The table lists the distance to the site's neighbours and density of states near the Fermi level of 19 tin-doped crystals, as calculated with PBEsol in the unnamed code.

<table>
<tr><th>crystal</th><th>crystal structure</th><th>defect</th><th>mean distance to neighbours (Å)</th><th>DOS within 0.4 eV of the Fermi level (states/eV per atom)</th></tr>
<tr><td>MgB2</td><td>P6/mmm</td><td>Sn-doped, cell of 72 atoms</td><td>2.5268</td><td>0.221</td></tr>
<tr><td>InAs</td><td>rock salt</td><td>Sn-doped, cell of 32 atoms</td><td>2.8335</td><td>0.536</td></tr>
<tr><td>W4Si5Ge3</td><td>Amm2</td><td>Sn-doped, cell of 24 atoms</td><td>2.7441</td><td>0.197</td></tr>
<tr><td>Ti3In</td><td>P6_3/mmc</td><td>Sn-doped, cell of 24 atoms</td><td>2.9097</td><td>1.189</td></tr>
<tr><td>Ti2NbN3</td><td>I4/mmm</td><td>Sn-doped, cell of 30 atoms</td><td>2.1325</td><td>0.432</td></tr>
<tr><td>Ti3GeC2</td><td>P6_3/mmc</td><td>Sn-doped, cell of 48 atoms</td><td>2.9385</td><td>0.301</td></tr>
<tr><td>NiPdGe</td><td>P4/nmm</td><td>Sn-doped, cell of 24 atoms</td><td>2.6004</td><td>0.239</td></tr>
<tr><td>Nb2GaC</td><td>P6_3/mmc</td><td>Sn-doped, cell of 32 atoms</td><td>2.9985</td><td>0.411</td></tr>
<tr><td>MoP</td><td>WC type</td><td>Sn-doped, cell of 36 atoms</td><td>2.5857</td><td>0.435</td></tr>
<tr><td>Zr2InC</td><td>P6_3/mmc</td><td>Sn-doped, cell of 32 atoms</td><td>3.2337</td><td>0.314</td></tr>
<tr><td>Co3Si</td><td>P6_3/mmc</td><td>Sn-doped, cell of 24 atoms</td><td>2.5469</td><td>1.379</td></tr>
<tr><td>MoN</td><td>P6_3mc</td><td>Sn-doped, cell of 32 atoms</td><td>2.2976</td><td>0.457</td></tr>
<tr><td>ZrAl3</td><td>I4/mmm</td><td>Sn-doped, cell of 40 atoms</td><td>2.9370</td><td>0.277</td></tr>
<tr><td>TiSiGe</td><td>F222</td><td>Sn-doped, cell of 36 atoms</td><td>2.8028</td><td>0.381</td></tr>
<tr><td>Sc9Al3O2</td><td>P-3m1</td><td>Sn-doped, cell of 28 atoms</td><td>3.1042</td><td>0.857</td></tr>
<tr><td>In6PN5</td><td>P3m1</td><td>Sn-doped, cell of 48 atoms</td><td>2.1218</td><td>0.088</td></tr>
<tr><td>Zr5Si3</td><td>P6_3/mcm</td><td>Sn-doped, cell of 32 atoms</td><td>2.9774</td><td>0.535</td></tr>
<tr><td>AlPt2</td><td>Pnma</td><td>Sn-doped, cell of 24 atoms</td><td>2.7457</td><td>0.358</td></tr>
<tr><td>TiSe</td><td>NiAs type</td><td>Sn-doped, cell of 36 atoms</td><td>2.7367</td><td>0.678</td></tr>
</table>

The distance to the site's neighbours ranges from 2.1218 Å for Sn-doped In6PN5 to 3.2337 Å for Sn-doped Zr2InC. The density of states near the Fermi level and the distance to the site's neighbours show no clear relation in this table. Although the density of states near the Fermi level of Sn-doped Ti2NbN3 (0.432 states/eV per atom) is close to that of Sn-doped MoP (0.435 states/eV per atom), their distance to the site's neighbours differs clearly: 2.1325 Å against 2.5857 Å. Separating the 3 crystals that contain nitrogen from the rest gives a mean distance to the site's neighbours of 2.1840 Å for the former and 2.8264 Å for the latter.